The table below lists the volume per atom and formation energy of 14 crystals of space group P4/nmm that contain arsenic, calculated with SevenNet-l3i5 in SevenNet 0.13.0.

| crystal | volume per atom (Å³) | formation energy (eV/atom) |
|---|---|---|
| ThAsSe | 24.5 | -1.432 |
| SrAu2As2 | 22.9 | -0.497 |
| SrPt2As2 | 20.5 | -0.784 |
| SrZnAsF | 19.7 | -1.917 |
| ZrAgSiAs | 18.0 | -0.526 |
| NaFeAs | 17.8 | -0.316 |
| YZnAsO | 17.7 | -1.818 |
| SrNi2As2 | 17.6 | -0.669 |
| ZrCuSiAs | 16.4 | -0.613 |
| LiFeAs | 15.1 | -0.475 |
| LiMnAs | 14.7 | -0.453 |
| NiRhAs | 13.4 | -0.416 |
| MnFeAs | 13.2 | -0.202 |
| Fe2As | 12.8 | -0.142 |

Fe2As has the highest formation energy, -0.142 eV/atom, and SrZnAsF the lowest, -1.917 eV/atom. There is a clear tendency in the table. Crystals whose formation energy is higher usually have a volume per atom that is smaller. YZnAsO and SrAu2As2 break the rule: SrAu2As2 has a higher formation energy (-0.497 eV/atom against -1.818 eV/atom) and still a larger volume per atom (22.9 Å³ against 17.7 Å³). Averaged over the 4 crystals that contain iron, the formation energy is -0.284 eV/atom. The remaining crystals average -0.912 eV/atom.